### Density of states near the Fermi level and substitution energy of point defects in crystals that contain tantalum

Calculations with rev-vdW-DF2 in Quantum ESPRESSO give the density of states near the Fermi level and substitution energy of the 8 point defects in crystals that contain tantalum shown in the table.

| crystal | crystal structure | defect | DOS within 0.4 eV of the Fermi level (states/eV per atom) | substitution energy (eV) |
|---|---|---|---|---|
| TaWTe4 | P-6m2 | Ga-doped, cell of 24 atoms | 0.6 | 1.54 |
| TaMoTe2Se2 | P3m1 | In-doped, cell of 24 atoms | 0.7 | 2.93 |
| TaWSeS3 | P3m1 | P-doped, cell of 36 atoms | 0.5 | 1.31 |
| HfTaSe4 | P-3m1 | Nb-doped, cell of 24 atoms | 0.4 | −0.16 |
| TaMoTe2S2 | P-6m2 | Ga-doped, cell of 24 atoms | 0.7 | 3.15 |
| TaPtSe4 | P-3m1 | I-doped, cell of 24 atoms | 0.4 | 0.69 |
| ZrTaTe4 | P-3m1 | Sb-doped, cell of 24 atoms | 0.4 | 1.06 |
| TaMoSe3S | P3m1 | N-doped, cell of 24 atoms | 0.4 | 1.95 |

As a rule, though not without exception, a crystal with a higher density of states near the Fermi level also has a higher substitution energy. Compare P-doped TaWSeS3 and N-doped TaMoSe3S: the density of states near the Fermi level is 0.5 states/eV per atom for P-doped TaWSeS3 and 0.4 states/eV per atom for N-doped TaMoSe3S, so P-doped TaWSeS3 has the higher density of states near the Fermi level. Its substitution energy, however, is lower: 1.31 eV against 1.95 eV. Reading down the substitution energy column, the highest value is that of Ga-doped TaMoTe2S2, 3.15 eV, and the lowest value is that of Nb-doped HfTaSe4, −0.16 eV. The 3 crystals that contain molybdenum have a mean substitution energy of 2.68 eV. The others have a mean of 0.89 eV. The defect energies are for neutral defects, with atoms exchanged with the pure elements.